This table covers 10 crystals of space group R3m that contain carbon. The Fermi velocity, lattice parameter a, density of states near the Fermi level and density shown for each were calculated with LDA, with SIESTA as the code. LDA usually gives volumes slightly smaller than measured, and so densities slightly too high.

\begin{tabular}{lrrrr}
\hline
crystal & mean Fermi velocity (×10⁵ m/s) & a (Å) & DOS within 0.2 eV of the Fermi level (states/eV per atom) & density (g/cm³) \\
\hline
VGeSnC & 5.060 & 3.08 & 0.60 & 6.197 \\
NbGeSnC & 6.724 & 3.20 & 0.45 & 6.604 \\
NbVCO & 4.718 & 3.03 & 0.42 & 7.102 \\
ZrMoCN & 5.109 & 3.15 & 0.36 & 8.090 \\
TaSiC2 & 3.863 & 3.17 & 0.38 & 8.093 \\
TiTaSiC & 4.271 & 3.03 & 0.58 & 8.571 \\
ZrHfC & 4.134 & 3.25 & 0.46 & 9.777 \\
HfTiCN & 6.770 & 3.10 & 0.29 & 9.955 \\
HfNbCN & 6.983 & 3.15 & 0.32 & 11.092 \\
Hf2InC & 6.272 & 3.25 & 0.24 & 11.992 \\
\hline
\end{tabular}

Of all the crystals listed, VGeSnC has the highest density of states near the Fermi level at 0.60 states/eV per atom, while Hf2InC has the lowest at 0.24 states/eV per atom. There is a tendency for a higher density to come with a lower density of states near the Fermi level, with some exceptions.

One exception is TiTaSiC compared with NbVCO: TiTaSiC has the higher density of the two (8.571 g/cm³ against 7.102 g/cm³), yet its density of states near the Fermi level is higher (0.58 states/eV per atom against 0.42 states/eV per atom). Among the 4 crystals that contain hafnium, the mean density of states near the Fermi level comes to 0.33 states/eV per atom. The other crystals reach a mean of 0.46 states/eV per atom.